## The elastic constant C44 and Young's modulus of crystals that contain zinc as calculated

For 7 crystals that contain zinc, the following table gives the elastic constant C44 and Young's modulus. These values come from calculations with GFN1-xTB, carried out in tblite.

```
crystal              C44 (GPa)  Young's modulus (GPa)
LiZnC12 (P6/mmm)             3                 176.53
ZnAg6Cl8 (Fm-3m)             8                  35.23
ZnPb4Se5 (I4/mmm)           11                  78.87
ZnPb6Se7 (R-3m)             13                  43.16
ZnPb3Te3Se (P4/mmm)         17                  97.76
ZnPb3Se4 (R-3m)             20                  50.33
MgZnGa4O8 (F-43m)           56                 100.12
```

No clear trend emerges when the elastic constant C44 is set against the Young's modulus for the crystals listed here. The elastic constant C44 ranges from 3 GPa for LiZnC12 up to 56 GPa for MgZnGa4O8, so these two crystals mark the lowest and the highest elastic constant C44 in the table.